**Table of mean nearest-neighbour distance, formation energy and minimum optical phonon frequency for crystals of space group I4/mmm**

For 17 crystals of space group I4/mmm, the mean nearest-neighbour distance, formation energy and minimum optical phonon frequency given here come from SevenNet-0 calculations run in SevenNet 0.13.0.

\begin{tabular}{lrrr}
\hline
crystal & mean nearest-neighbour distance (Å) & formation energy (eV/atom) & min. optical phonon at Γ (cm⁻¹) \\
\hline
W4N3 & 2.130 & -0.116 & -366.12 \\
Hf2Ru3N5 & 2.079 & -0.366 & -295.51 \\
MgTi2O4 & 1.838 & -2.238 & -234.20 \\
BaMnAsP & 2.672 & -0.746 & -168.94 \\
MnNi4Ge3 & 2.528 & -0.117 & -98.21 \\
CdPb2F6 & 2.324 & -2.195 & -83.18 \\
Cs2Sr2BrCl5 & 3.113 & -2.333 & -46.60 \\
Zn2Ge2Pb & 2.739 & 0.090 & -45.95 \\
In2Ni & 2.760 & -0.085 & 49.52 \\
Ta2CuIr & 2.780 & -0.187 & 52.01 \\
Al2NiPt & 2.593 & -0.827 & 55.34 \\
Mg5SeS4 & 2.591 & -1.368 & 73.70 \\
LaRu2Si2 & 2.571 & -0.901 & 76.32 \\
ZrCo2Si2 & 2.374 & -0.828 & 132.87 \\
TiAl3 & 2.712 & -0.399 & 139.97 \\
WSi2 & 2.624 & -0.411 & 192.44 \\
Ti4CN2 & 2.061 & -1.434 & 203.34 \\
\hline
\end{tabular}

Sorting by minimum optical phonon frequency does not bring the mean nearest-neighbour distances into any clear order. The minimum optical phonon frequency of Ti4CN2, 203.34 cm⁻¹, is the highest minimum optical phonon frequency listed, while that of W4N3, -366.12 cm⁻¹, is the lowest minimum optical phonon frequency.

Phonon frequencies below zero in this table are imaginary frequencies. Their presence means the structure is not stable in this form.